# Aluminium vacancies: maximum gap near the Fermi level and maximum atomic spin moment

This table contains 8 aluminium vacancies and their maximum gap near the Fermi level and maximum atomic spin moment, each calculated with PBEsol in VASP 6.6.1.

```
crystal,crystal structure,defect,max. gap near the Fermi level (eV),max. spin moment of an atom (μB)
Al2H2SO3,–,"Al vacancy (4-fold site), sheet, cell of 31 atoms",2.6,0.2
Al2B3N5,Cm,"Al vacancy (site 2 of 2), cell of 29 atoms",3.1,0.3
ZnAlGaO4,Imma,"Al vacancy, cell of 27 atoms",2.5,0.4
GaAlP2,P3m1,"Al vacancy (site 3 of 3), cell of 35 atoms",1.0,0.2
Al2GaN3,P3m1,"Al vacancy (site 1 of 4), cell of 47 atoms",1.6,0.5
GaAl3N4,Pmn2_1,"Al vacancy (site 2 of 3), cell of 31 atoms",2.5,0.3
Al3GaO6,R3,"Al vacancy (site 2 of 3), cell of 39 atoms",4.5,0.3
Al5GaN6,P3m1,"Al vacancy (site 4 of 5), cell of 47 atoms",1.9,0.5
```

The Al vacancy in Al3GaO6 shows the largest maximum gap near the Fermi level, 4.5 eV, while the Al vacancy in GaAlP2 shows the smallest maximum gap near the Fermi level, 1.0 eV. The maximum gap near the Fermi level varies without clear dependence on the maximum atomic spin moment in this table.